### Elastic constant C33, Poisson's ratio, mean nearest-neighbour distance and Young's modulus of crystals that contain indium

We report the elastic constant C33, Poisson's ratio, mean nearest-neighbour distance and Young's modulus of 13 crystals that contain indium. The values were obtained from PET-MAD-S 1.6 calculations in UPET.

```
crystal             C33 (GPa)  Poisson's ratio  mean nearest-neighbour distance (Å)  Young's modulus (GPa)
InAlN2 (R3m)            375.6            0.290                                 1.95                  213.3
InBiN2 (P4/mmm)         267.4            0.266                                 2.45                  212.6
Ga2InN3 (I-4m2)         242.5            0.284                                 1.99                  221.0
AlGaInN3 (I4mm)         222.1            0.272                                 2.00                  262.8
Ga4InAs4N (R3m)         149.8            0.257                                 2.32                  105.0
Al2InAs3 (P3m1)         126.2            0.275                                 2.48                   86.0
In5As2P3 (R3m)          112.6            0.305                                 2.58                   71.4
InAs (wurtzite)         111.7            0.294                                 2.64                   69.5
Al2InAs2P (I-4m2)        99.8            0.265                                 2.46                   94.2
Ga3In2AuSb6 (P3m1)       86.3            0.327                                 2.68                   49.9
In5SbAs2P2 (I-4m2)       77.6            0.305                                 2.62                   65.5
InAuSb2 (P3m1)           67.2            0.437                                 2.71                   19.2
InAuSn2 (P-3m1)          46.6            0.358                                 2.88                   38.1
```

InAlN2 shows the highest elastic constant C33, 375.6 GPa. At the other end, InAuSn2 has the lowest elastic constant C33, 46.6 GPa. The elastic constant C33 mostly decreases as the mean nearest-neighbour distance increases, so a larger mean nearest-neighbour distance usually means a lower elastic constant C33.

A departure from this pattern appears for InBiN2 and AlGaInN3. The mean nearest-neighbour distance is larger for InBiN2 (2.45 Å) than for AlGaInN3 (2.00 Å), yet the elastic constant C33 is higher for InBiN2 (267.4 GPa) than for AlGaInN3 (222.1 GPa). A further exception is found for In5As2P3 relative to Al2InAs2P. Its mean nearest-neighbour distance of 2.58 Å is larger than the value of 2.46 Å for Al2InAs2P. Its elastic constant C33, however, is higher, at 112.6 GPa compared with 99.8 GPa. With mean nearest-neighbour distance values of 2.45 Å and 2.46 Å, InBiN2 and Al2InAs2P are close in mean nearest-neighbour distance. Their elastic constant C33 values, 267.4 GPa and 99.8 GPa, are clearly apart. The mean elastic constant C33 is 251.5 GPa among the 5 crystals that contain nitrogen and 91.0 GPa among the others.